Data on crystals that contain oxygen: maximum atomic spin moment and volume per atom

Listed here are 7 crystals that contain oxygen together with their maximum atomic spin moment and volume per atom, which were computed with r2SCAN using GPAW. Unlike the other columns, the mean atomic mass is derived from the formula rather than calculated.

```
crystal             max. spin moment of an atom (μB)  volume per atom (Å³)  mean atomic mass (u)
MnAl2O4 (spinel)                                4.35                   9.9                    25
TiMnO3 (R3c)                                    4.33                  10.7                    30
Mg2Mn3O8 (C2/m)                                 2.85                  10.2                    26
NaY2FeO6 (R-3)                                  2.62                  11.7                    35
TiCoO3 (R-3)                                    2.60                  10.2                    31
Sr2TiRuO6 (P4/mmm)                              1.45                  12.1                    42
MgTi2O4 (spinel)                                0.72                  10.8                    26
```

Among the entries, Sr2TiRuO6 has the largest volume per atom at 12.1 Å³, while MnAl2O4 has the smallest, at 9.9 Å³. The volume per atom and the mean atomic mass tend to rise together: where the volume per atom is larger, the mean atomic mass is mostly higher too. The tendency does not hold for every pair. MgTi2O4 has the larger volume per atom (10.8 Å³ against 10.2 Å³ for TiCoO3), yet its mean atomic mass of 26 u is lower than that of TiCoO3, at 31 u. The 3 crystals that contain manganese have a mean volume per atom of 10.3 Å³, while the remaining ones average 11.2 Å³.